Here we have 13 films that contain phosphorus, and the table gives their surface energy and mean nearest-neighbour distance as we calculate them with PET-MAD-S 1.6 in UPET 0.3.1.

\begin{tabular}{lrrrr}
\hline
crystal & crystal structure & film & surface energy (J/m²) & mean nearest-neighbour distance (Å) \\
\hline
Al2GaAsP2(010) & Imm2 & 5.9 Å & 1.1 & 2.358 \\
B4PN3(010) & Cm & 5.4 Å & -1.2 & 1.491 \\
NbP2(100) & C2/m & 7.7 Å & 2.2 & 2.400 \\
HfMoP2(010) & Imm2 & 8.6 Å & 2.4 & 2.470 \\
GaAlP2(11-20) & R3m & 7.8 Å & 0.9 & 2.331 \\
ZrCu2P2(0001) & P-3m1 & 12.2 Å & 0.8 & 2.342 \\
BP(110) & zinc blende & 16.0 Å & 2.1 & 1.944 \\
TaNbAsP(100) & Imm2 & 6.7 Å & 2.5 & 2.476 \\
GaP(0001) & R-3m & 19.3 Å & 1.6 & 2.319 \\
MoP(11-20) & WC type & 9.6 Å & 2.5 & 2.411 \\
AlBP2(100) & C2/m & 17.6 Å & 0.7 & 1.996 \\
Ga3AsP2(100) & I-4m2 & 3.9 Å & 0.6 & 2.306 \\
Ga5As4P(11-20) & R3m & 4.0 Å & 0.6 & 2.376 \\
\hline
\end{tabular}

Of all these crystals, B4PN3(010) shows the smallest mean nearest-neighbour distance at 1.491 Å, while TaNbAsP(100) reaches 2.476 Å, the largest mean nearest-neighbour distance here. Mean nearest-neighbour distance and surface energy tend to move together here: a larger mean nearest-neighbour distance usually comes with a higher surface energy. Compare Ga5As4P(11-20) with BP(110). With 2.376 Å against 1.944 Å, Ga5As4P(11-20) has the larger mean nearest-neighbour distance, yet its surface energy of 0.6 J/m² comes out lower than the 2.1 J/m² we find for BP(110).